Calculated values of minimum direct gaps follow for 14 crystals that contain phosphorus. Method: r2SCAN+D3(BJ). Program: GPAW. Geometries come from an earlier relaxation with LDA. Mean atomic mass is taken from the formula rather than calculated.

| crystal | minimum direct gap (eV) | mean atomic mass (u) |
|---|---|---|
| GaP (R-3m) | 1.595 | 50.3 |
| Ga3As2P (Imm2) | 1.697 | 65.0 |
| In2AsP (P-4m2) | 0.716 | 83.9 |
| Ga3As2P (P3m1) | 1.542 | 65.0 |
| AlGa3P4 (Cm) | 1.948 | 45.0 |
| NaGe3P3 (Pmc2_1) | 1.650 | 47.7 |
| In3As2P (Imm2) | 0.557 | 87.5 |
| Al3As2P (Imm2) | 1.919 | 43.6 |
| CsGe3P3 (Pmc2_1) | 1.564 | 63.4 |
| LiGe3P3 (Pmc2_1) | 1.341 | 45.4 |
| Al3AsP2 (Imm2) | 1.903 | 36.3 |
| GaInAsP (R3m) | 0.465 | 72.6 |
| KGe3P3 (Pmc2_1) | 1.686 | 50.0 |
| In3AsP2 (Imm2) | 0.874 | 80.2 |

Crystals with a higher mean atomic mass mostly have a smaller minimum direct gap. One exception: Ga3As2P (Imm2) has a higher mean atomic mass than LiGe3P3, 65.0 u against 45.4 u, but a larger minimum direct gap, 1.697 eV against 1.341 eV. Mean minimum direct gap: 0.653 eV for the 4 crystals that contain indium, 1.684 eV for the rest.